The table below lists the degree of spin polarisation near the Fermi level and formation energy of 12 crystals of space group P4/mmm that contain nitrogen, all calculated with PBE in VASP.

```
crystal   degree of spin polarisation (%)  formation energy (eV/atom)
CrInCN                               52.4                      0.7878
Co2Cu2N                              80.3                      0.3737
Cd2Fe6CN                             62.2                      0.0711
Mn6Co2CN                             36.8                     −0.0040
Mn6Cd2CN                             24.4                     −0.0215
MnFe7N2                              43.4                     −0.0268
Fe7CoN2                              54.4                     −0.0306
Fe7NiN2                              52.3                     −0.0470
VRuN2                                47.0                     −0.0500
Mn6Zn2BN                             32.9                     −0.0942
SrFeS2N                              57.2                     −0.5237
SrMnNO2                              58.1                     −1.4695
```

In this table, the formation energy and the degree of spin polarisation near the Fermi level show no clear relation to each other. The highest formation energy belongs to CrInCN, with 0.7878 eV/atom, and the lowest formation energy to SrMnNO2, with −1.4695 eV/atom.